Calculated density of states near the Fermi level and substitution energy of point defects in crystals that contain sulfur

The following table summarises density of states near the Fermi level and substitution energy for 10 point defects in crystals that contain sulfur. The values were computed in GPAW 26.7.0 at the PBE+D3(BJ) level.

\begin{tabular}{lrrrr}
\hline
crystal & crystal structure & defect & DOS within 0.4 eV of the Fermi level (states/eV per atom) & substitution energy (eV) \\
\hline
TaMoSeS3 & P3m1 & P-doped, cell of 24 atoms & 0.4 & 2.2 \\
TaMoSe2S2 & P-6m2 & In-doped, cell of 24 atoms & 0.6 & 4.1 \\
TaMoS4 & P-6m2 & Re-doped, −1.2\% biaxial strain in the (0001) plane, cell of 24 atoms & 0.4 & 1.2 \\
Pt2Se3S & P3m1 & Cl-doped, cell of 24 atoms & 0.3 & 0.5 \\
VSeS & P6\_3mc & P-doped, cell of 24 atoms & 0.6 & 1.4 \\
ReMoTe2S2 & P3m1 & Bi-doped, cell of 24 atoms & 0.3 & -0.1 \\
NbMo3Se4S4 & P3m1 & I-doped, cell of 36 atoms & 0.3 & 0.9 \\
NbWMo2S8 & P3m1 & Sb-doped, cell of 36 atoms & 0.3 & 4.8 \\
HfTeS & P3m1 & P-doped, cell of 27 atoms & 0.2 & 1.6 \\
NbWSe3S & P3m1 & Bi-doped, cell of 24 atoms & 0.3 & 1.5 \\
\hline
\end{tabular}

Within this set, the substitution energy cannot be inferred from the density of states near the Fermi level, as no clear relation between them is seen. The substitution energy is highest for Sb-doped NbWMo2S8, with 4.8 eV, and lowest for Bi-doped ReMoTe2S2, with -0.1 eV. All defects are taken as neutral. Their energies refer to exchange of atoms with the pure elements.